# Crystals that contain zinc and their computed density and band gap

This table covers 10 crystals that contain zinc. The columns give density and band gap, calculated with HSE06 using VASP.

| crystal | density (g/cm³) | band gap (eV) |
|---|---|---|
| Mg3ZnS4 (P-43m) | 2.521 | 4.09 |
| ZnS (R3m) | 4.035 | 3.34 |
| MgZnSe2 (I-42d) | 4.167 | 2.99 |
| ZnCuAgSnSe4 (I-4) | 5.574 | 0.90 |
| ZnCu2GeS4 (P1) | 4.326 | 1.63 |
| ZnSiSb2 (I-42d) | 5.081 | 1.18 |
| ZnSnN2 (R-3m) | 7.893 | 1.97 |
| Zn2SiO4 (I-42d) | 4.614 | 4.69 |
| Zn3Sn (Cu3Au type) | 7.164 | 0.00 |
| Zn2InCuS4 (I-42m) | 4.386 | 2.09 |

The density and the band gap tend to move in opposite directions. Zn2SiO4 and MgZnSe2 go against the tendency. The density is higher for Zn2SiO4, at 4.614 g/cm³ against 4.167 g/cm³. Its band gap is still larger, at 4.69 eV against 2.99 eV. ZnSnN2 likewise runs against the tendency when compared with ZnCuAgSnSe4. The density of ZnSnN2 is 7.893 g/cm³, which is higher than the 5.574 g/cm³ of ZnCuAgSnSe4. Its band gap, however, is 1.97 eV and thus larger than 0.90 eV. Averaged over the 3 crystals that contain tin, the density is 6.877 g/cm³. The remaining crystals give 4.161 g/cm³.